Summary of substitution energy and distance to the site's neighbours for point defects in crystals that contain cobalt

Calculated values of substitution energy and distance to the site's neighbours are given below for 8 point defects in crystals that contain cobalt. All calculations used SevenNet-l3i5 and were run in SevenNet.

| crystal | crystal structure | defect | substitution energy (eV) | mean distance to neighbours (Å) |
|---|---|---|---|---|
| CoSi | P2_13 | W-doped, cell of 32 atoms | 1.69 | 2.638 |
| FeCo3Ni3Pt | P-4m2 | Cu-doped, cell of 32 atoms | -0.04 | 2.592 |
| MnCo2Si | Heusler | In-doped, cell of 32 atoms | 1.76 | 2.582 |
| Co3NiB2 | Cmmm | Fe-doped, cell of 36 atoms | -0.19 | 2.482 |
| Co | fcc | Be-doped, cell of 27 atoms | -0.49 | 2.481 |
| AlFeCo2 | Heusler | Ga-doped, cell of 32 atoms | 0.60 | 2.479 |
| BeCo | CsCl type | Ga-doped, cell of 32 atoms | 0.58 | 2.343 |
| CoSi2 | R-3m | Fe-doped, −2.25% biaxial strain in the (111) plane, cell of 24 atoms | 0.04 | 2.314 |

In this table there is no clear relationship between distance to the site's neighbours and substitution energy. The defects are neutral, and their energies are for atoms exchanged with the pure elements.